For 9 crystals that contain cobalt, the density, mean nearest-neighbour distance and formation energy were calculated with PBEsol, using VASP 6.6.1. The results are given in the following table. Unlike the other columns, the mean atomic mass was not calculated but derived from the formula.

```
crystal       structure  mean atomic mass (u)  density (g/cm³)  mean nearest-neighbour distance (Å)  formation energy (eV/atom)
Co3W2Mo3             C2                   104             12.8                                 2.51                       0.188
Lu2CoRu5B4         Cmmm                    80             10.8                                 2.27                      -0.474
Co3Mo        Cu3Au type                    68             10.2                                 2.50                      -0.053
NbCo4Mo           F-43m                    71              9.9                                 2.46                      -0.094
MnGaCo2         Heusler                    61              9.0                                 2.44                      -0.253
Al6Co2NiRu3        Cmmm                    53              7.2                                 2.51                      -0.641
TaNbCoO6             Cm                    48              6.6                                 1.87                      -2.279
Nb2CoO6        P4_2/mnm                    38              5.6                                 1.99                      -2.306
Co2Ni3Si10         R-3m                    38              5.0                                 2.28                      -0.528
```

Of all entries, Co3W2Mo3 has the highest density (12.8 g/cm³) and Co2Ni3Si10 the lowest (5.0 g/cm³). A higher density mostly goes together with a higher mean atomic mass in this table. One departure from this concerns Co3Mo and NbCo4Mo. Although the density of Co3Mo is higher, at 10.2 g/cm³ against 9.9 g/cm³, its mean atomic mass is lower, at 68 u against 71 u. Comparing NbCo4Mo with Co3Mo: the mean atomic mass is higher for NbCo4Mo, but so is the volume per atom, 11.88 Å³ against 11.09 Å³. With density given by mass over volume per atom, the greater volume makes NbCo4Mo the less dense of the two. Of the crystals listed, 3 contain molybdenum. Their mean density is 11.0 g/cm³, while that of the others is 7.4 g/cm³.